This table covers 11 crystals that contain cobalt. Its columns hold the density of states near the Fermi level and volume per atom, which we obtain from HISS calculations in the unnamed plane-wave code.

```
crystal     structure  DOS within 0.2 eV of the Fermi level (states/eV per atom)  volume per atom (Å³)
CoN       zinc blende                                                      0.613                   9.1
CoNi        CsCl type                                                      0.607                  11.4
Nb2CoSi2         Immm                                                      0.403                  13.7
CoNi3      Cu3Au type                                                      0.382                  11.1
CoAuSn4        P4/mmm                                                      0.377                  21.5
CoGe2        fluorite                                                      0.345                  14.1
V3Co            Pm-3n                                                      0.256                  11.9
LiCo2Ge       Heusler                                                      0.234                  10.3
FeCo        CsCl type                                                      0.121                  11.8
CoNiO2           R-3m                                                      0.074                   9.4
CoPtO2           R-3m                                                      0.053                  10.1
```

Across the table, the density of states near the Fermi level and the volume per atom vary without a clear pattern between them. The density of states near the Fermi level is highest for CoN and lowest for CoPtO2: 0.613 states/eV per atom against 0.053 states/eV per atom. For CoNi3 and CoAuSn4, the density of states near the Fermi level is almost equal at 0.382 states/eV per atom and 0.377 states/eV per atom, whereas the volume per atom comes to 11.1 Å³ and 21.5 Å³.